In the following table, 17 crystals that contain zirconium are compared by their minimum direct gaps, as calculated with G0W0@PBEsol in VASP 6.6.1. The geometries come from an earlier relaxation with r2SCAN. No calculation is involved in the mean atomic mass, which is obtained from the formula of each crystal.

```
crystal,structure,mean atomic mass (u),minimum direct gap (eV)
ZrSiC2,P6_3mc,35.83,1.2
ZrS2,P4_2/nmc,51.78,1.6
ZrPN3,Amm2,32.84,1.7
ZrSnS4,P-4m2,56.36,1.8
ZrS2,Pca2_1,51.78,1.9
ZrTiSn2O6,Fm-3m,47.25,2.1
ZrTiPb2O6,P4/mmm,64.95,2.9
ZrGeSn2O8,Cmm2,44.11,3.5
BaZrAl2O6,P4/mmm,37.85,3.7
ZrTi3O8,P-4m2,30.23,3.9
ZrAl2PbO6,P4/mmm,44.84,4.0
Zr2HfTiO8,Cmm2,44.73,4.3
ZrSi3Ge2N8,Cc,30.91,4.4
ZrTeH2O6,R-3,31.68,5.1
CaZrO3,cubic perovskite,35.86,5.4
ZrHfO4,Pc,55.62,5.9
ZrHfO4,Pmmn,55.62,6.0
```

The largest minimum direct gap belongs to ZrHfO4 (Pmmn) (6.0 eV), the smallest to ZrSiC2 (1.2 eV). Knowing the minimum direct gap of a crystal in this table gives little indication of its mean atomic mass. Separating the 3 crystals that contain hafnium from the rest gives mean minimum direct gap values of 5.4 eV and 3.1 eV respectively.